### Minimum optical phonon frequency and maximum zone-centre phonon frequency without LO shift for a set of crystals of space group Immm

The table below lists the minimum optical phonon frequency and maximum zone-centre phonon frequency without LO shift of 12 crystals of space group Immm, calculated with PBEsol in the unnamed code.

```
crystal,min. optical phonon at Γ (cm⁻¹),"max. phonon at Γ, no LO shift (cm⁻¹)"
Ag4Pt,60,175.3
Mg2SnTe3,55,205.0
Mn5In6Co,47,261.8
TiSi2,222,315.1
Hf2AlSi2,92,452.1
Nb2CuSi2,132,462.2
Ta2NbC3,126,643.8
La2TaN3O,-293,660.5
Hf2TiO6,-191,665.8
Hf3WO8,33,759.4
Y2TaN3O,-334,776.5
Sc2TaN3O,-348,825.3
```

The highest maximum zone-centre phonon frequency without LO shift in the table is found for Sc2TaN3O (825.3 cm⁻¹), and the lowest maximum zone-centre phonon frequency without LO shift for Ag4Pt (175.3 cm⁻¹). Where a crystal has a higher minimum optical phonon frequency than another, its maximum zone-centre phonon frequency without LO shift is in most cases lower. A counterexample is given by Nb2CuSi2 and Mg2SnTe3. Although Nb2CuSi2 has the higher minimum optical phonon frequency (132 cm⁻¹ against 55 cm⁻¹), a higher maximum zone-centre phonon frequency without LO shift is obtained for it (462.2 cm⁻¹ against 205.0 cm⁻¹). For the phonon frequencies in the table, the convention is followed that imaginary values are given as negative. An imaginary frequency shows that this form of the structure is not stable.